Volume per atom and density calculated for crystals of four elements

The following table contains calculated values of volume per atom and density for 15 crystals of four elements. The calculations were carried out in VASP 6.6.1 with PBEsol. The mean atomic mass is not calculated in the same way as the other columns. It is obtained from the formula alone.

```json
[
  {"crystal": "Ga2In2Bi3Sb (Pm)", "volume per atom (Å³)": 27.0, "density (g/cm³)": 8.59, "mean atomic mass (u)": 140},
  {"crystal": "In2Ni3Pd3Sb2 (Pmm2)", "volume per atom (Å³)": 17.0, "density (g/cm³)": 9.48, "mean atomic mass (u)": 97},
  {"crystal": "TiRuBi2O6 (R-3)", "volume per atom (Å³)": 11.8, "density (g/cm³)": 9.29, "mean atomic mass (u)": 66},
  {"crystal": "Cs2FeAgCl6 (P4/mmm)", "volume per atom (Å³)": 26.0, "density (g/cm³)": 4.10, "mean atomic mass (u)": 64},
  {"crystal": "BeCdSeS (R3m)", "volume per atom (Å³)": 20.7, "density (g/cm³)": 4.67, "mean atomic mass (u)": 58},
  {"crystal": "Al2Co2NiAg (P-4m2)", "volume per atom (Å³)": 15.0, "density (g/cm³)": 6.26, "mean atomic mass (u)": 56},
  {"crystal": "ZrSi2Ge2C (Imm2)", "volume per atom (Å³)": 18.5, "density (g/cm³)": 4.57, "mean atomic mass (u)": 51},
  {"crystal": "Gd2TiAlO6 (P4/mmm)", "volume per atom (Å³)": 10.9, "density (g/cm³)": 7.41, "mean atomic mass (u)": 49},
  {"crystal": "Zr2HfTiO8 (P-1)", "volume per atom (Å³)": 12.0, "density (g/cm³)": 6.18, "mean atomic mass (u)": 45},
  {"crystal": "SrCaZnN2 (Cmcm)", "volume per atom (Å³)": 17.2, "density (g/cm³)": 4.26, "mean atomic mass (u)": 44},
  {"crystal": "Sr2ZnMoO6 (Fm-3m)", "volume per atom (Å³)": 12.4, "density (g/cm³)": 5.80, "mean atomic mass (u)": 43},
  {"crystal": "Ti2TaRuO8 (Pmmm)", "volume per atom (Å³)": 10.8, "density (g/cm³)": 6.50, "mean atomic mass (u)": 42},
  {"crystal": "Mg2HfGeO6 (R3)", "volume per atom (Å³)": 10.5, "density (g/cm³)": 6.25, "mean atomic mass (u)": 40},
  {"crystal": "Zr2TiGeO8 (C222)", "volume per atom (Å³)": 12.6, "density (g/cm³)": 4.73, "mean atomic mass (u)": 36},
  {"crystal": "Li4Cr3NiO8 (R-3m)", "volume per atom (Å³)": 8.5, "density (g/cm³)": 4.50, "mean atomic mass (u)": 23}
]
```

Of all crystals in the table, Ga2In2Bi3Sb has the largest volume per atom, 27.0 Å³, while Li4Cr3NiO8 has the smallest volume per atom, 8.5 Å³. In general, the mean atomic mass tends to be higher where the volume per atom is larger. This is a tendency, not a strict rule.

Not all crystals follow the trend, as SrCaZnN2 and TiRuBi2O6 show. The volume per atom is larger for SrCaZnN2 (17.2 Å³ versus 11.8 Å³), but the mean atomic mass of SrCaZnN2, 44 u, is lower than that of TiRuBi2O6, 66 u. A second case of this kind is given by Zr2TiGeO8 and Gd2TiAlO6. The volume per atom is 12.6 Å³ for Zr2TiGeO8 and 10.9 Å³ for Gd2TiAlO6, so it is larger for Zr2TiGeO8. The mean atomic mass, however, is 36 u for Zr2TiGeO8 and 49 u for Gd2TiAlO6, which means that it is lower for Zr2TiGeO8.

Some of the crystals considered here exist only on paper, and calculations of this kind cannot show whether all of them can be made.